Calculations with PET-OMat-S in UPET provided the maximum shift of a host atom, outward shift of the neighbours and defect formation energy of 9 point defects in crystals that contain silicon, which are summarized in the table below.

| crystal | crystal structure | defect | max. shift of a host atom (Å) | mean outward shift of neighbours (Å) | defect formation energy (eV) |
|---|---|---|---|---|---|
| LaMn2Si2 | I4/mmm | Si-on-Mn antisite, cell of 25 atoms | 0.1 | 0.096 | 0.59 |
| MnNi2Si | Heusler | Si vacancy, cell of 31 atoms | 0.0 | 0.018 | 2.57 |
| HfPdSi | Pnma | Hf vacancy, cell of 23 atoms | 0.1 | -0.023 | 3.32 |
| Si13Ge | R3m | Si vacancy (site 10 of 13), cell of 41 atoms | 0.6 | -0.277 | 3.53 |
| Si5GeSnC5 | P3m1 | Si vacancy (site 3 of 5), cell of 35 atoms | 0.4 | 0.351 | 5.06 |
| Si2GeO6 | C2 | Si-on-Ge antisite, cell of 36 atoms | 0.2 | -0.124 | -3.59 |
| CoNiSi4 | R-3m | Si vacancy (4-fold site), cell of 23 atoms | 0.1 | -0.001 | 1.79 |
| PdPt3Si3Ge | Pm | Si vacancy (next to 2 Pd, 4 Pt and 2 Si), cell of 31 atoms | 0.1 | 0.035 | 1.22 |
| Li15Si4 | I-43d | Si vacancy, cell of 37 atoms | 0.2 | 0.128 | 0.08 |

Among these crystals, the Si vacancy in Si5GeSnC5 has the largest outward shift of the neighbours (0.351 Å), while the Si vacancy in Si13Ge has the smallest (-0.277 Å). For these crystals, knowing the maximum shift of a host atom says little about the outward shift of the neighbours.